Calculated values of density, formation energy and maximum atomic spin moment across crystals of three elements

This table collects the calculated density, formation energy and maximum atomic spin moment of 13 crystals of three elements. VASP 6.6.1 serves for all calculations, which use PBEsol.

\begin{tabular}{lrrr}
\hline
crystal & density (g/cm³) & formation energy (eV/atom) & max. spin moment of an atom (μB) \\
\hline
MgCoO2 (P4/mmm) & 5.015 & -1.56 & 1.36 \\
Co3Ag3Sn2 (Pmm2) & 9.965 & 0.21 & 1.39 \\
CoCu2Ag (Pmm2) & 9.701 & 0.27 & 1.51 \\
CoNi6Sn (P4/mmm) & 9.620 & -0.08 & 1.73 \\
Co2PtIr (C2/m) & 16.391 & 0.04 & 1.73 \\
CoAu2Sn (P-6m2) & 12.358 & 0.32 & 1.81 \\
PrCrS3 (cubic perovskite) & 5.112 & -1.14 & 2.49 \\
NbMnFe4 (P6\_3mc) & 8.652 & -0.09 & 3.05 \\
MnPtSn (half-Heusler) & 10.694 & -0.27 & 3.61 \\
TaFeO4 (I-4m2) & 6.823 & -2.22 & 3.69 \\
MnCdO2 (P3m1) & 5.685 & -1.11 & 4.35 \\
TbLuMn4 (F-43m) & 10.563 & 0.03 & 6.00 \\
Eu2Cl3F (Pn-3m) & 4.910 & -2.65 & 6.68 \\
\hline
\end{tabular}

CoAu2Sn has the highest formation energy in the table (0.32 eV/atom), and Eu2Cl3F has the lowest formation energy (-2.65 eV/atom). A higher density mostly goes with a higher formation energy in this set. Compared with CoCu2Ag, MnPtSn has a higher density (10.694 g/cm³ against 9.701 g/cm³), yet a lower formation energy (-0.27 eV/atom against 0.27 eV/atom), contrary to the trend. TaFeO4 and PrCrS3 form another exception. TaFeO4 has the higher density (6.823 g/cm³ versus 5.112 g/cm³), yet its formation energy is lower (-2.22 eV/atom versus -1.14 eV/atom). The 3 crystals that contain oxygen have a mean formation energy of -1.63 eV/atom, and the remaining ones a mean formation energy of -0.34 eV/atom.